Computed lattice parameter a and Poisson's ratio of selected crystals of space group Fm-3m that contain chlorine

This table holds calculated lattice parameter a and Poisson's ratio for 10 crystals of space group Fm-3m that contain chlorine. The calculations were done in VASP at the r2SCAN level.

```
crystal   a (Å)  Poisson's ratio
K2PtCl6    9.78           0.2727
Rb2PtCl6   9.97           0.2593
Rb2TiCl6   9.98           0.2719
K2SnCl6   10.00           0.2785
Rb2SnCl6  10.16           0.2685
Rb2ZrCl6  10.19           0.2709
Rb2PbCl6  10.27           0.2847
Cs2PtCl6  10.32           0.2624
Cs2ReCl6  10.36           0.2695
CsGaCl3   10.51           0.2861
```

No crystal in the table exceeds the Poisson's ratio of CsGaCl3, which is 0.2861, and none falls below that of Rb2PtCl6, which is 0.2593. Sorting the crystals by lattice parameter a does not bring the Poisson's ratio into any recognisable order. If we separate the 3 crystals that contain platinum from the rest, their mean Poisson's ratio is 0.2648, against 0.2757 for the rest.